The table below lists the formation energy and band gap of 8 crystals that contain oxygen, as calculated with LDA in Quantum ESPRESSO. The mean atomic mass is included for reference. It is fixed by the formula and does not come from the calculations.

```
crystal            structure  formation energy (eV/atom)  mean atomic mass (u)  band gap (eV)
TiSnPb2O6               P4mm                     −2.1775                  67.7            2.4
TiIr3O8                 P2/m                     −1.7069                  62.7            0.0
NaTaO3                 Fd-3m                     −2.8513                  50.4            2.6
CaSnO3      cubic perovskite                     −2.4253                  41.4            2.0
Al2Cd3SiO8                Cm                     −2.2543                  39.1            1.1
LiInO2              P6_3/mmc                     −1.9122                  38.4            1.9
GaSiGeO6                  P2                     −2.0169                  29.6            0.0
SiO2                P4_12_12                     −3.1437                  20.0            5.6
```

The formation energy and the band gap are seen to move in opposite directions in most cases, so that crystals with a higher formation energy tend to show a smaller band gap. An exception to this is found in TiSnPb2O6 and CaSnO3. The formation energy of TiSnPb2O6 is higher (−2.1775 eV/atom against −2.4253 eV/atom), yet its band gap is larger, at 2.4 eV compared with 2.0 eV.